Computed values: change in volume per atom and distance to the site's neighbours of point defects in crystals that contain gold

The table lists the change in volume per atom and distance to the site's neighbours of 12 point defects in crystals that contain gold. All values were calculated with r2SCAN+SOC in the unnamed code.

<table>
<tr><th>crystal</th><th>crystal structure</th><th>defect</th><th>change in volume (%)</th><th>mean distance to neighbours (Å)</th></tr>
<tr><td>Ti3Au</td><td>Pm-3n</td><td>Pd-doped, cell of 64 atoms</td><td>−0.1</td><td>2.8222</td></tr>
<tr><td>CaAu2Ge2</td><td>I4/mmm</td><td>Sb-doped, cell of 25 atoms</td><td>2.5</td><td>2.8287</td></tr>
<tr><td>AuSn</td><td>NiAs type</td><td>Na-doped, cell of 32 atoms</td><td>−0.4</td><td>2.9649</td></tr>
<tr><td>Cu3Au</td><td>Cu3Au type</td><td>In-doped, cell of 32 atoms</td><td>0.8</td><td>2.6691</td></tr>
<tr><td>Nb3Au2</td><td>I4/mmm</td><td>Cu-doped, cell of 25 atoms</td><td>−1.1</td><td>2.9850</td></tr>
<tr><td>La3Au3Bi4</td><td>I-43d</td><td>Se-doped, cell of 40 atoms</td><td>−0.3</td><td>2.9381</td></tr>
<tr><td>CuAu</td><td>P4/mmm</td><td>Ag-doped, cell of 32 atoms</td><td>0.0</td><td>2.7458</td></tr>
<tr><td>AuPS4</td><td>I-4</td><td>Hg-doped, cell of 24 atoms</td><td>3.3</td><td>2.5463</td></tr>
<tr><td>Au</td><td>fcc</td><td>Ir-doped, cell of 27 atoms</td><td>−0.7</td><td>2.8770</td></tr>
<tr><td>Ta3Au</td><td>Pm-3n</td><td>Hf-doped, cell of 32 atoms</td><td>0.5</td><td>3.0501</td></tr>
<tr><td>Ca2AuN</td><td>Cmcm</td><td>12.5% Ti</td><td>−3.4</td><td>1.8625</td></tr>
<tr><td>Au5Sn</td><td>R32</td><td>Na-doped, cell of 24 atoms</td><td>−0.8</td><td>2.9315</td></tr>
</table>

The distance to the site's neighbours is largest for Hf-doped Ta3Au and smallest for Ca2AuN with 12.5% Ti. The values are 3.0501 Å and 1.8625 Å. Sorting by the distance to the site's neighbours does not sort the change in volume per atom in any clear way.